# A comparison of transverse speed of sound and maximum zone-centre phonon frequency without LO shift in crystals that contain phosphorus

The table below lists the transverse speed of sound and maximum zone-centre phonon frequency without LO shift of 12 crystals that contain phosphorus. All values were calculated with PET-MAD-S 1.6 in UPET 0.3.1.

| crystal | structure | transverse speed of sound (km/s) | max. phonon at Γ, no LO shift (cm⁻¹) |
|---|---|---|---|
| Ga2InB3As2P4 | P1 | 3.8 | 691.1 |
| Al2GaPN2 | Cm | 4.8 | 681.0 |
| ZrHf2PC | R3m | 3.0 | 506.4 |
| PtP2 | Pa-3 | 3.5 | 458.8 |
| Ga4P3F3 | C2 | 2.6 | 453.6 |
| AlP | wurtzite | 4.5 | 436.0 |
| Al2InAs2P | I-4m2 | 3.0 | 402.0 |
| Cu4SnP4 | P-43m | 1.9 | 396.9 |
| Al4SbAs2P | Pm | 3.3 | 396.8 |
| AlGaBiP | Pmm2 | 2.4 | 381.1 |
| In5SbAs2P2 | Imm2 | 2.2 | 304.9 |
| Sr2AuP | Heusler | 2.1 | 158.6 |

There is a general tendency for the maximum zone-centre phonon frequency without LO shift and the transverse speed of sound to rise together, so a higher maximum zone-centre phonon frequency without LO shift usually comes with a higher transverse speed of sound. ZrHf2PC and AlP go against this tendency. ZrHf2PC has the higher maximum zone-centre phonon frequency without LO shift of the two (506.4 cm⁻¹ against 436.0 cm⁻¹), but its transverse speed of sound (3.0 km/s) is lower than that of AlP (4.5 km/s). Taking only the 4 crystals that contain gallium, the mean maximum zone-centre phonon frequency without LO shift comes out as 551.7 cm⁻¹, compared with 382.6 cm⁻¹ for the remaining ones.